For 9 crystals of four elements, the maximum zone-centre phonon frequency without LO shift, mean nearest-neighbour distance and formation energy were calculated with PBEsol, using Quantum ESPRESSO. The results are gathered in the table below. The mean atomic mass follows from the formula alone, so it is not among the calculated results.

| crystal | structure | mean atomic mass (u) | max. phonon at Γ, no LO shift (cm⁻¹) | mean nearest-neighbour distance (Å) | formation energy (eV/atom) |
|---|---|---|---|---|---|
| Ti2VCN2 | I4/mmm | 31.1 | 697.19 | 2.069 | -1.4650 |
| SrTi2SnO6 | Amm2 | 39.8 | 723.36 | 1.975 | -2.8108 |
| GaSb3As3P | R3m | 86.3 | 381.94 | 2.580 | 0.0958 |
| AlGaIn2S6 | P-6m2 | 51.9 | 443.95 | 2.429 | -0.6490 |
| BaTiGaIr | F-43m | 111.8 | 177.74 | 2.909 | 0.1223 |
| Ba2TiNbO6 | P4/mmm | 51.1 | 665.32 | 2.170 | -3.1139 |
| Zn3CdTeS3 | P3m1 | 66.5 | 333.62 | 2.385 | -0.6063 |
| Ca2MgSbN | P4/mmm | 48.0 | 448.21 | 2.477 | -1.0275 |
| Y2ScAlN4 | P2/m | 38.2 | 637.27 | 2.246 | -1.6279 |

The mean nearest-neighbour distance of BaTiGaIr, 2.909 Å, is the largest in the table, while that of SrTi2SnO6, 1.975 Å, is the smallest. The mean nearest-neighbour distance and the maximum zone-centre phonon frequency without LO shift tend to move in opposite directions: where the mean nearest-neighbour distance is larger, the maximum zone-centre phonon frequency without LO shift is mostly lower. Ca2MgSbN and Zn3CdTeS3 are one example that goes against this tendency. Ca2MgSbN has the larger mean nearest-neighbour distance (2.477 Å against 2.385 Å), but its maximum zone-centre phonon frequency without LO shift is higher: 448.21 cm⁻¹ against 333.62 cm⁻¹.